With r2SCAN in the unnamed plane-wave code, the formation energy, density and density of states at the Fermi level were calculated for 6 crystals that contain selenium, and the table collects the results.

| crystal | structure | formation energy (eV/atom) | density (g/cm³) | DOS at the Fermi level (states/eV per atom) |
|---|---|---|---|---|
| MoSe3 | ReO3 type | 0.14 | 4.641 | 0.78 |
| NbPSe4 | Cmmm | -0.23 | 5.243 | 0.39 |
| Ti2FeSe2S2 | C2/m | -1.10 | 5.392 | 0.63 |
| NbAsSe4 | Cmmm | -0.31 | 5.423 | 0.26 |
| NbBiSe4 | Cmmm | -0.44 | 6.065 | 0.20 |
| ZrHfSe4 | R-3m | -1.18 | 7.263 | 0.18 |

Crystals with a higher density tend to have a lower density of states at the Fermi level. The tendency does not hold for Ti2FeSe2S2 and NbPSe4: the density of Ti2FeSe2S2 is higher (5.392 g/cm³ against 5.243 g/cm³), but its density of states at the Fermi level, 0.63 states/eV per atom, is higher than that of NbPSe4, 0.39 states/eV per atom. Ti2FeSe2S2 and NbAsSe4 have nearly the same density, 5.392 g/cm³ and 5.423 g/cm³, but clearly different values of density of states at the Fermi level, 0.63 states/eV per atom and 0.26 states/eV per atom. Averaged over the 3 crystals that contain niobium, the density of states at the Fermi level is 0.28 states/eV per atom, against 0.53 states/eV per atom for the rest.